### Record of minimum direct gaps for crystals of four elements

For 18 crystals of four elements, the minimum direct gaps were calculated with HSE06@PBE using GPAW 26.7.0. The results are tabulated below. Geometry: relaxed with r2SCAN prior to the calculations recorded here. The mean atomic mass was added from the formula and did not come from the calculations. Some of these crystals exist only on paper. Calculations of this kind gave no indication whether all of them can be made.

```
crystal	mean atomic mass (u)	minimum direct gap (eV)
Cs2Sn2Br3Cl3 (Pmm2)	84.9	1.3
Hg2Ge2N3Cl3 (R3)	69.5	1.4
BeCd5Se3S3 (P3m1)	75.3	1.6
CdPbSeS (P6_3mc)	107.7	1.9
Mg2Cd2Te3S (Pmm2)	86.0	1.9
CsGeBr2Cl (Cm)	80.2	1.9
RbAuH2S2 (Pm)	58.1	2.3
Ag2GePbS4 (Ama2)	78.0	2.4
NaLaSn2O6 (Fm-3m)	49.5	3.5
CaMg2CdS4 (Cm)	41.2	3.5
BaSrPt2O6 (P-6m2)	71.1	3.6
AlGa3B2N6 (Cm)	28.5	4.1
Ba2ZrSnO6 (P4/mmm)	58.1	4.3
Zr2HfSiO8 (Immm)	43.1	4.4
La2LuAl3O9 (Cmmm)	45.2	5.4
Ba2ZrSnO6 (Fm-3m)	58.1	6.0
La4ZrSi2O12 (R-3)	47.1	6.3
Na4WMoO8 (F-43m)	35.7	6.4
```

At the top of the range for minimum direct gap stood Na4WMoO8 with 6.4 eV, and at the bottom stood Cs2Sn2Br3Cl3 with 1.3 eV. Crystals with a higher mean atomic mass mostly had a smaller minimum direct gap. One case ran the other way: Ba2ZrSnO6 (Fm-3m), with the higher mean atomic mass (58.1 u against 41.2 u for CaMg2CdS4), had a minimum direct gap of 6.0 eV, larger than the 3.5 eV of CaMg2CdS4. La4ZrSi2O12 and AlGa3B2N6 also went against the trend. La4ZrSi2O12 had the higher mean atomic mass of the two (47.1 u against 28.5 u), but its minimum direct gap was larger, at 6.3 eV against 4.1 eV for AlGa3B2N6. The 8 crystals that contain oxygen had a mean minimum direct gap of 5.0 eV. The others had a mean of 2.2 eV.